For this part of the report we calculated the outward shift of the neighbours and gap between filled and empty levels of 7 point defects in crystals that contain nitrogen using GFN1-xTB in tblite 0.8.0, and the results are collected in the table.

| crystal | crystal structure | defect | mean outward shift of neighbours (Å) | gap between filled and empty levels (eV) |
|---|---|---|---|---|
| B6PN5 | R3 | P-on-B antisite (site 1 of 4), cell of 48 atoms | 0.313 | 3.577 |
| Si2GeN4 | R3m | Si-on-Ge antisite (6-fold site), cell of 28 atoms | -0.108 | 2.891 |
| B3PN2 | Cm | P-on-N antisite (site 4 of 4), cell of 36 atoms | 0.226 | 2.626 |
| B2PN | P3m1 | P-on-N antisite, cell of 36 atoms | 0.233 | 1.072 |
| ZrSi5N8 | I-4 | Si vacancy (site 1 of 2), cell of 27 atoms | -0.229 | 0.319 |
| B3P2N | Imm2 | B-on-P antisite, cell of 30 atoms | -0.199 | 0.000 |
| Si5GeN8 | Pm | N vacancy (site 3 of 8), cell of 41 atoms | -0.172 | 0.000 |

When we compare the outward shift of the neighbours with the gap between filled and empty levels, we see that a larger outward shift of the neighbours usually comes with a larger gap between filled and empty levels. One case that goes against this is the P-on-N antisite in B2PN compared with the Si-on-Ge antisite in Si2GeN4. With an outward shift of the neighbours of 0.233 Å against -0.108 Å, the P-on-N antisite in B2PN has the larger outward shift of the neighbours, but its gap between filled and empty levels of 1.072 eV is smaller than the 2.891 eV of the Si-on-Ge antisite in Si2GeN4. We split the table into the 4 crystals that contain boron and the others. The mean outward shift of the neighbours is 0.143 Å for the first group and -0.170 Å for the second.